**Distance to the site's neighbours, density of states near the Fermi level and change in volume per atom of point defects in crystals that contain hafnium**

Each row of the table is one of 10 point defects in crystals that contain hafnium, and the columns give the distance to the site's neighbours, density of states near the Fermi level and change in volume per atom. All values come from calculations with PBEsol, run in VASP.

| crystal | crystal structure | defect | mean distance to neighbours (Å) | DOS within 0.4 eV of the Fermi level (states/eV per atom) | change in volume (%) |
|---|---|---|---|---|---|
| Zr2HfAlC4 | Pmmm | 12.5% Nb | 2.2336 | 0.3 | -1.24 |
| Li2HfVO4 | P4/mmm | 12.5% Ag | 2.3017 | 0.3 | 2.69 |
| HfB2 | P6/mmm | Al-doped, +1.6% biaxial strain in the (0001) plane, cell of 24 atoms | 1.9819 | 0.1 | 1.87 |
| LiYZrHf | P3m1 | 25% Ta | 3.1161 | 1.1 | -1.97 |
| Hf4AlN3 | P6_3/mmc | 16.7% C | 2.2344 | 0.2 | 1.13 |
| HfTiCN | P4/mmm | 25% V, −1% biaxial strain in the (001) plane | 2.1803 | 0.3 | -0.41 |
| HfC | rock salt | 25% W | 2.2623 | 0.3 | -5.15 |
| Hf3Ti5Si8 | Pm | 12.5% Al | 2.6530 | 0.4 | 1.56 |
| Hf2InC | P6_3/mmc | 25% Ta | 2.2015 | 0.3 | -3.33 |
| ZrHfAl4C5 | R3m | Zn-doped, cell of 33 atoms | 2.0724 | 0.2 | 0.50 |

Of all crystals in the table, LiYZrHf with 25% Ta has the largest distance to the site's neighbours (3.1161 Å) and Al-doped HfB2 the smallest (1.9819 Å). Looking at the density of states near the Fermi level and the distance to the site's neighbours side by side, the two tend to rise together. HfTiCN with 25% V and Hf4AlN3 with 16.7% C go against this tendency. The density of states near the Fermi level of HfTiCN with 25% V (0.3 states/eV per atom) is higher than that of Hf4AlN3 with 16.7% C (0.2 states/eV per atom), yet its distance to the site's neighbours (2.1803 Å) is smaller than the distance to the site's neighbours of Hf4AlN3 with 16.7% C (2.2344 Å).